Computed values of band gaps for crystals of 5 elements

Calculations with LDA in PySCF 2.15.1 gave the band gaps of 6 crystals of 5 elements, which are collected in this table. Structural relaxation had been done beforehand with r2SCAN. The mean atomic mass in the table was not a result of the calculations but followed from the formula.

```
crystal,structure,band gap (eV),mean atomic mass (u)
Co3Mo3Si2GeSn,Pm,0.000,71.2
Cs2CdPbBrCl5,Pmmm,1.059,84.3
Cs2CdPbBr3Cl3,Pmmm,0.930,93.1
Cd2Bi2S4IBr,Cm,1.481,97.8
Cs2CdPbBr5Cl,Pmmm,0.670,102.0
CsRbSnI5Br,Imm2,0.000,116.8
```

Sorting the crystals by band gap did not bring the mean atomic masses into any clear order. Band gaps calculated with LDA are usually smaller than measured ones.